We consider 15 films that contain sulfur. Their electron affinity and minimum direct gap were calculated with VASP 6.6.1 at the r2SCAN level and are listed below.

| crystal | crystal structure | film | electron affinity (eV) | minimum direct gap (eV) |
|---|---|---|---|---|
| MgCdS2(11-20) | P3m1 | 10.2 Å | 3.60 | 2.87 |
| TlS(100) | I4/mcm | 11.5 Å | 4.57 | 1.49 |
| CdHgS2(100) | Pca2_1 | 3.6 Å | 4.02 | 1.72 |
| BaS(11-20) | NiAs type | 6.6 Å | 2.06 | 1.96 |
| KLuS2(11-20) | R-3m | 8.0 Å | 1.90 | 3.02 |
| Zn3Hg2SeS4(11-20) | R3m | 5.9 Å | 4.08 | 2.07 |
| ScTlS2(11-20) | P6_3/mmc | 7.5 Å | 2.88 | 2.09 |
| ZrSeS(110) | Imma | 5.3 Å | 4.59 | 1.58 |
| Pb3Se2S(001) | Immm | 12.8 Å | 3.62 | 1.23 |
| SnSeS(110) | Imma | 8.0 Å | 5.05 | 1.00 |
| PbSO3(010) | P2_1/m | 10.8 Å | 2.85 | 3.50 |
| CsLiS(11-20) | P6_3/mmc | 4.3 Å | 1.02 | 2.56 |
| SrSO3(010) | P2_1/m | 7.9 Å | 1.37 | 4.67 |
| ZnS(001) | P4_2/mnm | 3.8 Å | 2.98 | 3.82 |
| Ba2MgSO6(110) | Fm-3m | 11.0 Å | 3.42 | 1.75 |

A tendency can be seen in the table: a larger electron affinity mostly comes with a smaller minimum direct gap. MgCdS2(11-20) and BaS(11-20) form an exception: with electron affinity values of 3.60 eV and 2.06 eV, the minimum direct gap of MgCdS2(11-20) (2.87 eV) is larger than that of BaS(11-20) (1.96 eV). Comparing ZnS(001) with CsLiS(11-20) yields one more exception: the electron affinity is larger for ZnS(001) (2.98 eV) than for CsLiS(11-20) (1.02 eV), but the minimum direct gap of ZnS(001) (3.82 eV) is larger than that of CsLiS(11-20) (2.56 eV). The largest minimum direct gap is found for SrSO3(010) and the smallest for SnSeS(110).